### Crystals that contain tin and their density of states near the Fermi level and Fermi velocity

We consider here 16 crystals that contain tin, whose density of states near the Fermi level and Fermi velocity were computed with PBE in VASP and are listed in the table that follows. The crystal structures had previously been relaxed with PBEsol. The mean atomic mass requires no calculation, being determined by the composition.

| crystal | DOS within 0.2 eV of the Fermi level (states/eV per atom) | mean atomic mass (u) | mean Fermi velocity (×10⁵ m/s) |
|---|---|---|---|
| InSn (CsCl type) | 0.511 | 117 | 13.359 |
| InSn (C2/m) | 0.471 | 117 | 12.988 |
| AuSn (NiAs type) | 0.317 | 158 | 11.434 |
| GeSn (NiAs type) | 0.505 | 96 | 9.856 |
| PtSn (NiAs type) | 0.362 | 157 | 9.744 |
| In3Sn (Cm) | 0.326 | 116 | 8.767 |
| CdNiSn2 (P-3m1) | 0.404 | 102 | 8.371 |
| SnTeSe (P3m1) | 0.499 | 108 | 7.006 |
| Ge2SnPb (Pmm2) | 0.188 | 118 | 5.695 |
| Ni2AuSn (P-6m2) | 0.524 | 108 | 4.646 |
| CdSnSb2 (R3m) | 0.213 | 119 | 4.577 |
| GeSn (P-3m1) | 0.231 | 96 | 4.378 |
| FeRu2Sn (Heusler) | 0.554 | 94 | 3.770 |
| Ti2ZnSn (Pmmm) | 0.766 | 70 | 3.218 |
| KSnS2 (R-3m) | 0.765 | 55 | 2.450 |
| CoRu2Sn (Heusler) | 1.607 | 95 | 2.019 |

The extremes of density of states near the Fermi level are found in CoRu2Sn (1.607 states/eV per atom) and Ge2SnPb (0.188 states/eV per atom). On the whole, crystals with a higher mean atomic mass have a lower density of states near the Fermi level, though the tendency is not without exceptions.

Compare InSn (CsCl type) with GeSn (P-3m1): the mean atomic mass is higher for InSn (CsCl type) (117 u, against 96 u), whereas the density of states near the Fermi level is higher (0.511 states/eV per atom, against 0.231 states/eV per atom). GeSn (P-3m1) and CoRu2Sn have almost the same mean atomic mass (96 u and 95 u), but clearly different densities of states near the Fermi level: 0.231 states/eV per atom and 1.607 states/eV per atom.